Maximum zone-centre phonon frequency without LO shift, elastic constant C13, Young's modulus and elastic constant C44 of crystals of space group R3m

This table lists 12 crystals of space group R3m with their maximum zone-centre phonon frequency without LO shift, elastic constant C13, Young's modulus and elastic constant C44. All values were calculated with PBE in the unnamed code.

\begin{tabular}{lrrrr}
\hline
crystal & max. phonon at Γ, no LO shift (cm⁻¹) & C13 (GPa) & Young's modulus (GPa) & C44 (GPa) \\
\hline
MgSnN2 & 646.52 & 53 & 141 & 44.63 \\
InAuSb2 & 154.49 & 40 & 10 & 2.00 \\
Cd3Hg2Se2S3 & 267.62 & 33 & 42 & 13.47 \\
Al2SbAs & 345.70 & 28 & 83 & 29.46 \\
TiZnSeC & 790.77 & 26 & 64 & 13.71 \\
ZnInTlO4 & 549.58 & 87 & 95 & 39.35 \\
CaSiGe & 317.70 & 23 & 102 & 40.11 \\
InBSb2 & 495.67 & 37 & 56 & 23.29 \\
HgSnCO & 566.46 & 58 & 118 & 36.05 \\
ZnBe3Te2S2 & 587.65 & 30 & 102 & 36.83 \\
Al2TeC & 673.14 & 22 & 95 & 22.72 \\
MgZn4S5 & 381.26 & 39 & 76 & 23.91 \\
\hline
\end{tabular}

At the top end of the elastic constant C44 range stands MgSnN2 with 44.63 GPa. The bottom end is InAuSb2 with 2.00 GPa. Across the table, a higher elastic constant C44 is mostly found in crystals whose Young's modulus is higher. One exception is HgSnCO: its Young's modulus is higher than that of ZnInTlO4 (118 GPa against 95 GPa), yet its elastic constant C44 is lower, at 36.05 GPa against 39.35 GPa. With a Young's modulus of 95 GPa against 76 GPa for MgZn4S5, Al2TeC has the higher Young's modulus of the two. Here too the tendency fails, since the elastic constant C44 of Al2TeC (22.72 GPa) is lower than that of MgZn4S5 (23.91 GPa). A mean elastic constant C44 of 18.25 GPa is found for the 3 crystals that contain antimony, and one of 30.09 GPa for all others.